# Calculated minimum direct gaps of crystals that contain zinc

In the table below are the minimum direct gaps of 9 crystals that contain zinc. These values were not taken from elsewhere but calculated by us with PBE in CP2K 2026.2. All calculations start from structures that had previously been relaxed with r2SCAN. The mean atomic mass in the table is not a result of the calculations but follows directly from the formula.

| crystal | structure | minimum direct gap (eV) | mean atomic mass (u) |
|---|---|---|---|
| MgZn4O5 | P3m1 | 0.97 | 36.6 |
| Zn5Te4Se | Imm2 | 1.02 | 91.6 |
| Mg3Zn3Ga4N8 | C2 | 1.06 | 36.7 |
| Zn2GeSnO6 | C2/m | 1.57 | 41.8 |
| ZnS | NiAs type | 1.65 | 48.7 |
| V2Zn3O8 | Cmce | 2.77 | 32.8 |
| Zn2SiGeN4 | P2_1 | 2.84 | 35.9 |
| MgZr2ZnO6 | Cm | 2.88 | 36.8 |
| YNbZn2O6 | Cc | 3.23 | 40.9 |

No consistent trend links the mean atomic mass to the minimum direct gap across these crystals. Among these crystals, YNbZn2O6 has the largest minimum direct gap, at 3.23 eV, while MgZn4O5 has the smallest, at 0.97 eV.